Computed values for crystals of space group I4/mmm: maximum atomic spin moments

The following data cover 7 crystals of space group I4/mmm. Their maximum atomic spin moments were calculated with PBEsol, using Quantum ESPRESSO 7.5. The column of mean atomic mass follows directly from each formula rather than from the calculations.

```
crystal     max. spin moment of an atom (μB)  mean atomic mass (u)
BaMnBiP                                  3.2                 108.1
BaMnSbP                                  3.1                  86.3
KFe2Sb2                                  2.1                  78.9
BaMnAsP                                  2.7                  74.5
K3Mo2Br10O                               0.7                  70.3
Co                                       1.8                  58.9
MnCd2O4                                  2.2                  49.1
```

The values of maximum atomic spin moment span the interval between K3Mo2Br10O, with 0.7 μB, and BaMnBiP, with 3.2 μB. On the whole, a higher mean atomic mass goes with a larger maximum atomic spin moment. One departure from the tendency involves K3Mo2Br10O and MnCd2O4. Although K3Mo2Br10O has the higher mean atomic mass of the two, at 70.3 u against 49.1 u, its maximum atomic spin moment of 0.7 μB is smaller than the 2.2 μB of MnCd2O4. Going down the group, the maximum atomic spin moment increases steadily: BaMnAsP 2.7 μB, BaMnSbP 3.1 μB, BaMnBiP 3.2 μB.